Crystals of space group I-42m: calculated basal-plane lattice thermal conductivity at 300 K, Debye temperature and volume per atom

Using UPET with PET-OMAD-S, we computed the basal-plane lattice thermal conductivity at 300 K, Debye temperature and volume per atom of 10 crystals of space group I-42m, and the table reports the results.

| crystal | basal-plane lattice thermal conductivity at 300 K (W/(m K)) | elastic Debye temperature (K) | volume per atom (Å³) |
|---|---|---|---|
| InCd2AgSe4 | 3.11 | 179.55 | 27.7 |
| CdAg2GeSe4 | 0.72 | 179.59 | 25.7 |
| MgAg2SnSe4 | 0.73 | 184.07 | 26.7 |
| AlCd2AgSe4 | 2.62 | 200.26 | 26.1 |
| MgAg2SnS4 | 1.63 | 235.95 | 23.2 |
| Zn2AlAgSe4 | 3.86 | 249.79 | 23.2 |
| Ga4SbAsP2 | 24.41 | 329.99 | 22.6 |
| Al4SbAs3 | 37.09 | 342.40 | 24.3 |
| Zn2AlCuS4 | 14.28 | 370.54 | 18.6 |
| Al4As3P | 41.79 | 391.10 | 22.2 |

The basal-plane lattice thermal conductivity at 300 K ranges from 0.72 W/(m K) for CdAg2GeSe4 to 41.79 W/(m K) for Al4As3P. A higher basal-plane lattice thermal conductivity at 300 K is mostly accompanied by a higher Debye temperature in this set, though not in every case. Compared with MgAg2SnSe4, InCd2AgSe4 has a higher basal-plane lattice thermal conductivity at 300 K (3.11 W/(m K) versus 0.73 W/(m K)) but a Debye temperature that is lower (179.55 K versus 184.07 K), contrary to the general tendency.